# Maximum gap near the Fermi level and distance to the site's neighbours of point defects in crystals that contain tellurium

Listed below are 8 point defects in crystals that contain tellurium, each with its maximum gap near the Fermi level and distance to the site's neighbours, all calculated with PBE as implemented in GPAW 26.7.0.

```
crystal    crystal structure                             defect  max. gap near the Fermi level (eV)  mean distance to neighbours (Å)
PbTe               rock salt         Ga-doped, cell of 32 atoms                                 0.3                             3.16
WTe2                       –                    8.33% Bi, sheet                                 0.3                             3.00
PtTe2                      –                      25% In, sheet                                 0.5                             2.95
SnBiSbTe4                  –   I-doped, sheet, cell of 28 atoms                                 0.6                             3.36
Sb4Te3S3                   –  Pb-doped, sheet, cell of 20 atoms                                 0.7                             3.11
Zn6Te5S                   Cm         Cd-doped, cell of 36 atoms                                 0.8                             2.81
ZnTe             zinc blende                           12.5% As                                 1.1                             2.45
Cs2TeCl6               Fm-3m          K-doped, cell of 36 atoms                                 2.7                             3.73
```

No clear relation between the maximum gap near the Fermi level and the distance to the site's neighbours is evident in this table.